The table lists volume per atom, shear modulus and Poisson's ratio for 15 crystals that contain tin. All values were calculated with r2SCAN in VASP.

| crystal | volume per atom (Å³) | shear modulus (GPa) | Poisson's ratio |
|---|---|---|---|
| GeSnO4 (P-42_1m) | 10.70 | 119.35 | 0.28 |
| Mg2SnO4 (spinel) | 11.23 | 73.86 | 0.30 |
| GeSn3O8 (Cmmm) | 11.38 | 109.20 | 0.29 |
| FeRu2Sn (Heusler) | 14.82 | 100.36 | 0.30 |
| RuSn2 (I4/mcm) | 19.54 | 68.35 | 0.28 |
| Sn5C3 (P-43m) | 20.33 | 42.29 | 0.30 |
| Si6GeSn (Cm) | 21.94 | 59.74 | 0.21 |
| Si5Ge2Sn (Amm2) | 22.39 | 57.08 | 0.21 |
| GeSnSe2 (P4/mmm) | 24.76 | 37.63 | 0.23 |
| In2CdSnAsP3 (Cm) | 26.29 | 31.74 | 0.29 |
| SiGe4Sn3 (P-43m) | 26.73 | 40.61 | 0.22 |
| In2CdSnAs2P2 (Fmm2) | 26.99 | 30.18 | 0.29 |
| Sn4TeSe2S (Pmmm) | 27.56 | 23.23 | 0.31 |
| GeSn (Pmma) | 28.85 | 33.36 | 0.24 |
| SnPb3Se4 (Cmmm) | 28.97 | 30.12 | 0.26 |

Shear modulus ranges from 23.23 GPa for Sn4TeSe2S up to 119.35 GPa for GeSnO4. Crystals with a higher shear modulus mostly have a smaller volume per atom. The trend does not hold for GeSn and In2CdSnAs2P2. Although the shear modulus of GeSn is higher (33.36 GPa versus 30.18 GPa), its volume per atom is larger (28.85 Å³ versus 26.99 Å³). The mean shear modulus is 100.80 GPa among the 3 crystals that contain oxygen and 46.22 GPa among the others.